We calculated the lattice parameter a, shear modulus and bulk modulus of 6 crystals with the rutile structure. The method was MACE-MPA-0+D3(BJ), and the program was MACE. The results fill the table below.

```
crystal   a (Å)  shear modulus (GPa)  bulk modulus (GPa)
SeI2     7.9868                 4.64               12.66
HfO2     4.8435               103.57              218.23
SnO2     4.7945                85.54              183.29
TiO2     4.6111                99.85              208.23
GeO2     4.4478               134.19              215.37
SiO2     4.2206               210.89              295.85
```

SeI2 has the largest lattice parameter a in the table, at 7.9868 Å. SiO2 has the smallest, at 4.2206 Å. Sort the crystals by shear modulus, and the lattice parameter a mostly falls as you go.

Not every crystal fits. HfO2 has a higher shear modulus than SnO2, 103.57 GPa against 85.54 GPa. Yet its lattice parameter a is larger, 4.8435 Å against 4.7945 Å. The lattice parameter a climbs steadily in the series SiO2 4.2206 Å, GeO2 4.4478 Å, SnO2 4.7945 Å. Each step replaces one element with the next one down the same group.